Calculated formation energy, mean nearest-neighbour distance and density for 19 crystals that contain germanium are tabulated here. Method: PBEsol, program: VASP. The mean atomic mass is not a calculated result. It follows from the formula.

| crystal | structure | formation energy (eV/atom) | mean nearest-neighbour distance (Å) | mean atomic mass (u) | density (g/cm³) |
|---|---|---|---|---|---|
| Si6GeC5 | R3 | 0.0220 | 1.937 | 25 | 3.54 |
| HfW2GeO10 | Pmm2 | -2.2438 | 1.849 | 56 | 7.37 |
| Ge5Sn2Te7 | C2/m | -0.1339 | 2.954 | 107 | 6.50 |
| Al2Ga2GeO8 | Cm | -2.3652 | 1.829 | 30 | 4.82 |
| Ni2Si3Ge | Pn-3m | -0.3677 | 2.367 | 46 | 5.57 |
| CrFeCu4Ge2 | R-3m | 0.1952 | 2.509 | 63 | 8.31 |
| Ru6SiGe2 | P-6 | -0.0792 | 2.405 | 87 | 10.39 |
| Si7Ge9 | Cm | 0.0113 | 2.393 | 53 | 4.12 |
| TiCo6SiGe5 | P6mm | -0.4058 | 2.407 | 61 | 8.23 |
| ZrSi2Ge2C | Imm2 | 0.0928 | 2.179 | 51 | 4.57 |
| YScSiGeO7 | P1 | -2.9905 | 1.769 | 32 | 4.16 |
| CoGe2 | I4/mmm | 0.1019 | 2.535 | 68 | 8.21 |
| BaLi2GeSe4 | I-42m | -1.1613 | 2.542 | 67 | 4.49 |
| Tl3GeF7 | P4/mbm | -2.1242 | 2.179 | 74 | 7.29 |
| Ge2SeSO6 | Pm | -1.0584 | 1.714 | 35 | 3.75 |
| LaIr3SiGe | P6_3/mmc | -0.8095 | 2.604 | 136 | 13.29 |
| Si3GeO8 | P-4m2 | -2.5433 | 1.619 | 24 | 2.19 |
| Ge4TeSeS2 | Pm | -0.1990 | 2.545 | 70 | 5.19 |
| Ge2PbTe3 | P-3m1 | -0.1747 | 3.009 | 123 | 7.20 |

LaIr3SiGe has the highest density (13.29 g/cm³), Si3GeO8 the lowest (2.19 g/cm³). As a rule, though not without exceptions, a crystal with a higher density also has a higher mean atomic mass. CrFeCu4Ge2 and Ge5Sn2Te7 run against this: CrFeCu4Ge2 has the higher density (8.31 g/cm³ against 6.50 g/cm³), yet its mean atomic mass is lower, 63 u against 107 u. Volume per atom: 27.3 Å³ for Ge5Sn2Te7, 12.7 Å³ for CrFeCu4Ge2. This alone explains why Ge5Sn2Te7 is the less dense crystal even with heavier atoms, since density is mean atomic mass over volume per atom. Averaged over the 5 crystals that contain oxygen, the density is 4.46 g/cm³, against 6.92 g/cm³ for the remaining ones. Tl3GeF7 and Ge2PbTe3 have nearly the same density (7.29 g/cm³ and 7.20 g/cm³), but their mean atomic mass differs clearly: 74 u against 123 u.